This table records the calculated maximum shift of a host atom and outward shift of the neighbours for 7 chlorine vacancies in crystals that contain chlorine. All calculations were done with PBE+D3(BJ) in the unnamed plane-wave code.

```json
[
  {"crystal": "ScCl3", "crystal structure": "R-3", "defect": "Cl vacancy, +1.5% biaxial strain in the (0001) plane, cell of 31 atoms", "max. shift of a host atom (Å)": 0.444, "mean outward shift of neighbours (Å)": 0.4},
  {"crystal": "Nb2Br5Cl3", "crystal structure": "Cm", "defect": "Cl vacancy (site 2 of 3), cell of 29 atoms", "max. shift of a host atom (Å)": 0.346, "mean outward shift of neighbours (Å)": 0.3},
  {"crystal": "ZrPCl", "crystal structure": "P3m1", "defect": "Cl vacancy, +2.4% biaxial strain in the (0001) plane, cell of 26 atoms", "max. shift of a host atom (Å)": 0.168, "mean outward shift of neighbours (Å)": 0.1},
  {"crystal": "Ru2Br3Cl3", "crystal structure": "Pm", "defect": "Cl vacancy (site 4 of 6), cell of 31 atoms", "max. shift of a host atom (Å)": 0.170, "mean outward shift of neighbours (Å)": 0.1},
  {"crystal": "AlCl3", "crystal structure": "C2/m", "defect": "Cl vacancy (site 2 of 2), +2.4% biaxial strain in the (001) plane, cell of 31 atoms", "max. shift of a host atom (Å)": 0.162, "mean outward shift of neighbours (Å)": 0.0},
  {"crystal": "MgCl2", "crystal structure": "CdI2 type", "defect": "Cl vacancy, cell of 26 atoms", "max. shift of a host atom (Å)": 0.072, "mean outward shift of neighbours (Å)": 0.0},
  {"crystal": "CdCl2", "crystal structure": "R-3m", "defect": "Cl vacancy, cell of 47 atoms", "max. shift of a host atom (Å)": 0.152, "mean outward shift of neighbours (Å)": -0.1}
]
```

The largest maximum shift of a host atom in the table was found for the Cl vacancy in ScCl3 (0.444 Å), the smallest maximum shift of a host atom for the Cl vacancy in MgCl2 (0.072 Å). On the whole, the maximum shift of a host atom was larger where the outward shift of the neighbours was larger, although the tendency was not strict. The tendency did not hold for the Cl vacancy in MgCl2 and the Cl vacancy in CdCl2. Although the outward shift of the neighbours of the Cl vacancy in MgCl2 was larger (0.0 Å, compared with -0.1 Å), its maximum shift of a host atom came out smaller (0.072 Å, compared with 0.152 Å).